## Computed volume per atom and density of states near the Fermi level across crystals of four elements

The table below lists the volume per atom and density of states near the Fermi level of 11 crystals of four elements, all calculated with PBEsol in GPAW.

\begin{tabular}{lrrr}
\hline
crystal & structure & volume per atom (Å³) & DOS within 0.2 eV of the Fermi level (states/eV per atom) \\
\hline
Nb4MoC2N3 & P-6m2 & 10.62 & 0.3 \\
V2GePbO6 & Fm-3m & 11.08 & 0.4 \\
NaLaTa2O6 & P4/mmm & 12.80 & 0.3 \\
Al4Ni3Cu2Pt & P3m1 & 13.68 & 0.5 \\
CoPd3Si2Ge2 & Pm & 14.39 & 0.3 \\
CdGeH3F3 & Pmmm & 14.43 & 0.1 \\
TaNb2Al2W3 & C2 & 16.06 & 1.0 \\
Y2MgNiAu & Cmmm & 21.20 & 0.7 \\
NaAuB2Te4 & I422 & 22.09 & 0.2 \\
Ag4SiGeSb4 & Amm2 & 23.08 & 0.3 \\
Ba2CuTeSe6 & I4/m & 27.70 & 0.2 \\
\hline
\end{tabular}

The volume per atom ranges from 10.62 Å³ for Nb4MoC2N3 up to 27.70 Å³ for Ba2CuTeSe6. The volume per atom and the density of states near the Fermi level do not appear to be related in any clear way for these crystals.